### Calculated density of states near the Fermi level and formation energy of crystals of three elements

The following table holds calculated values. It gives the density of states near the Fermi level and formation energy for 9 crystals of three elements. The calculations used r2SCAN in the unnamed code. Unlike the other columns, the mean atomic mass does not come from the calculations. It is read off the formula.

| crystal | structure | mean atomic mass (u) | DOS within 0.2 eV of the Fermi level (states/eV per atom) | formation energy (eV/atom) |
|---|---|---|---|---|
| GeSn3C2 | I-4m2 | 75 | 0.28 | 0.6027 |
| Nb2Fe3Mo | R-3m | 75 | 1.25 | 0.2168 |
| ScNbMo2 | P2/m | 82 | 0.91 | 0.1055 |
| ZnNiCu2 | P4/mmm | 63 | 0.27 | -0.1184 |
| Ti3Ni2Mo | P4/mmm | 59 | 1.07 | -0.2847 |
| LiCdPt6 | P4/mmm | 161 | 0.70 | -0.3366 |
| NaPd4Sb2 | R-3m | 99 | 0.48 | -0.4229 |
| TiNiSi2 | P4/mmm | 41 | 0.46 | -0.4819 |
| TaNb3N4 | R-3m | 64 | 0.44 | -1.0801 |

- No clear link between the mean atomic mass and the density of states near the Fermi level appears in this table.
- Among these crystals, the density of states near the Fermi level is highest for Nb2Fe3Mo (1.25 states/eV per atom). It is lowest for ZnNiCu2 (0.27 states/eV per atom).
- The mean density of states near the Fermi level is 1.08 states/eV per atom for the 3 crystals that contain molybdenum. It is 0.44 states/eV per atom for all other crystals.